Table of maximum atomic spin moment and maximum gap near the Fermi level for point defects in crystals that contain oxygen

Here we collect the maximum atomic spin moment and maximum gap near the Fermi level of 10 point defects in crystals that contain oxygen. The values come from calculations with WC, run in SIESTA 5.4.2. The geometries come from an earlier relaxation with r2SCAN.

<table>
<tr><th>crystal</th><th>crystal structure</th><th>defect</th><th>max. spin moment of an atom (μB)</th><th>max. gap near the Fermi level (eV)</th></tr>
<tr><td>MgO2</td><td>Pa-3</td><td>Li-doped, cell of 48 atoms</td><td>0.08</td><td>3.65</td></tr>
<tr><td>MgSiO3</td><td>R-3</td><td>In-doped, cell of 40 atoms</td><td>0.10</td><td>4.82</td></tr>
<tr><td>Al2O3</td><td>R3m</td><td>Zn-doped, cell of 35 atoms</td><td>0.11</td><td>4.11</td></tr>
<tr><td>Zn4GeSnO8</td><td>F-43m</td><td>Zn vacancy, cell of 27 atoms</td><td>0.22</td><td>1.04</td></tr>
<tr><td>Mg6ZnCdO8</td><td>P2/m</td><td>Mg vacancy (site 4 of 4), cell of 31 atoms</td><td>0.25</td><td>2.62</td></tr>
<tr><td>La2MgGeO6</td><td>R-3</td><td>Sb-doped, cell of 70 atoms</td><td>0.26</td><td>3.31</td></tr>
<tr><td>ScAsO4</td><td>I4_1/amd</td><td>H interstitial, cell of 37 atoms</td><td>0.33</td><td>1.92</td></tr>
<tr><td>ScTaO4</td><td>Pc</td><td>6.25% N</td><td>0.59</td><td>1.91</td></tr>
<tr><td>Zn2Si2GeO8</td><td>C2/m</td><td>Si vacancy, cell of 25 atoms</td><td>0.80</td><td>2.38</td></tr>
<tr><td>Ta2O5</td><td>Cmmm</td><td>Cr-doped, cell of 28 atoms</td><td>0.99</td><td>0.96</td></tr>
</table>

In most cases, a larger maximum gap near the Fermi level comes with a smaller maximum atomic spin moment. The Si vacancy in Zn2Si2GeO8 and the Zn vacancy in Zn4GeSnO8 go against this trend. The Si vacancy in Zn2Si2GeO8 has the larger maximum gap near the Fermi level of the two, 2.38 eV against 1.04 eV. Yet its maximum atomic spin moment is larger: 0.80 μB against 0.22 μB. The 4 crystals that contain magnesium have a mean maximum gap near the Fermi level of 3.60 eV. The others have a mean of 2.05 eV.